For 19 crystals of three elements we computed the minimum direct gaps with HSE06 in VASP, and the results are collected in the table. The crystal structures were relaxed beforehand with PBEsol, a different method from the one used for these values. We list the mean atomic mass as well, but it is fixed by the formula and not computed in these runs.

```
crystal	structure	minimum direct gap (eV)	mean atomic mass (u)
AlBN2	P-4m2	4.40	16
TiSiO4	P2	5.78	23
ScAlO3	R-3	6.50	24
ZnSiO3	R-3	6.10	28
AlGaO3	R3c	5.85	29
HfSi3O8	C2	6.87	33
ScNbO4	P2/c	5.20	34
CdCO3	R-3c	5.65	34
InHO2	Pmn2_1	3.72	37
Mg2AsCl	R3m	0.65	40
ScInN2	R3m	2.37	47
HfTiO4	P-42_1m	4.09	48
AlIn2N3	P-3m1	2.38	50
TaNbO5	Pm	3.72	51
NaZnAs	P4/nmm	1.25	54
Al4BSb5	Imm2	1.11	73
Zn3CdSe4	P3m1	2.02	78
Cd3Hg2S5	I-4m2	1.37	90
CdPb3S4	R-3m	1.09	108
```

A lower mean atomic mass is usually found in the crystals with a larger minimum direct gap, although not in every case. An example that breaks the trend is HfSi3O8, which has a larger minimum direct gap than AlBN2 (6.87 eV and 4.40 eV) but a mean atomic mass that is higher (33 u and 16 u). The largest minimum direct gap belongs to HfSi3O8 (6.87 eV), the smallest minimum direct gap to Mg2AsCl (0.65 eV). The 10 crystals that contain oxygen have a mean minimum direct gap of 5.35 eV, the others one of 1.85 eV.